The table below lists the volume per atom, density of states at the Fermi level, density and lattice parameter c of 9 crystals of space group R-3m that contain silicon. All values were calculated with PBEsol in the unnamed plane-wave code.

```
crystal  volume per atom (Å³)  DOS at the Fermi level (states/eV per atom)  density (g/cm³)  c (Å)
NiCuSi4                13.828                                         0.31             4.69  19.02
CuPdSi4                15.216                                         0.28             5.13  18.95
FeCuSi4                13.278                                         0.33             4.83  18.89
CoCuSi4                13.339                                         0.26             4.87  18.78
HfTaSi2                17.515                                         0.60             9.85  18.14
ZrTaSi2                17.735                                         0.62             7.69  18.04
TiTaSi2                16.247                                         0.65             7.28  17.74
TaNbSi2                16.583                                         0.62             8.26  17.65
TaVSi2                 15.307                                         0.77             7.81  16.80
```

As a rough trend, the lattice parameter c is smaller for crystals whose density of states at the Fermi level is higher. NiCuSi4 departs from this tendency: its density of states at the Fermi level is higher than that of CoCuSi4 (0.31 states/eV per atom against 0.26 states/eV per atom), yet its lattice parameter c is larger (19.02 Å against 18.78 Å). TaVSi2 has the highest density of states at the Fermi level in the table (0.77 states/eV per atom), while the lowest density of states at the Fermi level belongs to CoCuSi4 (0.26 states/eV per atom).